## Table of band gap and ionisation energy for sheets that contain indium

The table holds calculated band gap and ionisation energy for 10 sheets that contain indium. The method was rev-vdW-DF2, and the program was Quantum ESPRESSO.

```
crystal             form  band gap (eV)  ionisation energy (eV)
InB2N3      single layer           3.01                    5.42
InBr3       single layer           2.80                    7.42
InBr        single layer           2.55                    5.22
Al2InTlBr8      2 layers           2.31                    6.38
InI         single layer           2.30                    5.05
AlIn2Se3    single layer           1.85                    6.18
InSe            2 layers           1.37                    5.61
Ga5InTe6    single layer           1.30                    5.18
MgIn2Se4        2 layers           0.46                    5.50
InSiTe3         3 layers           0.41                    5.27
```

Sort the crystals by band gap. The ionisation energy then rises and falls without a clear trend. Compare Al2InTlBr8 with InI. The band gap is almost equal, 2.31 eV and 2.30 eV. But the ionisation energy is 6.38 eV for Al2InTlBr8 and 5.05 eV for InI. InBr3 has the highest ionisation energy in the table, 7.42 eV. The lowest ionisation energy belongs to InI, with 5.05 eV.